**Computed band gap and formation energy across crystals of space group I4/m**

What follows is a table of band gap and formation energy for 13 crystals of space group I4/m, computed with PBE in ABINIT 10.8.3. Mean atomic mass in the table comes from the formula, not from the calculations.

| crystal | band gap (eV) | mean atomic mass (u) | formation energy (eV/atom) |
|---|---|---|---|
| Sr2HfSnO6 | 3.88 | 56.84 | -2.76 |
| Sr2ZrSnO6 | 3.78 | 48.12 | -2.72 |
| Sr2ZrTiO6 | 2.63 | 41.03 | -3.20 |
| HfTiPb2O6 | 2.28 | 73.68 | -2.38 |
| ZrTiPb2O6 | 2.17 | 64.95 | -2.35 |
| Sr2PtTeO6 | 0.18 | 59.39 | -1.59 |
| Sr2PtSeO6 | 0.15 | 54.53 | -1.46 |
| Nb4CN4 | 0.00 | 48.85 | -0.88 |
| Nb4C5 | 0.00 | 47.96 | -0.09 |
| AgW4 | 0.00 | 168.65 | 0.47 |
| Sr2RuSnO6 | 0.00 | 49.10 | -1.92 |
| Nb4N5 | 0.00 | 49.07 | -1.07 |
| W4Mo | 0.00 | 166.26 | 0.00 |

Mostly, the crystals with a larger band gap show a lower formation energy. An exception shows up with Sr2PtSeO6, whose band gap of 0.15 eV is larger than that of Sr2RuSnO6 (0.00 eV). Its formation energy, -1.46 eV/atom, is nonetheless higher than the -1.92 eV/atom of Sr2RuSnO6. Mean band gap: 2.86 eV for the 3 crystals that contain zirconium, 0.65 eV for all the others.

Keep in mind that PBE tends to give band gaps smaller than the measured values.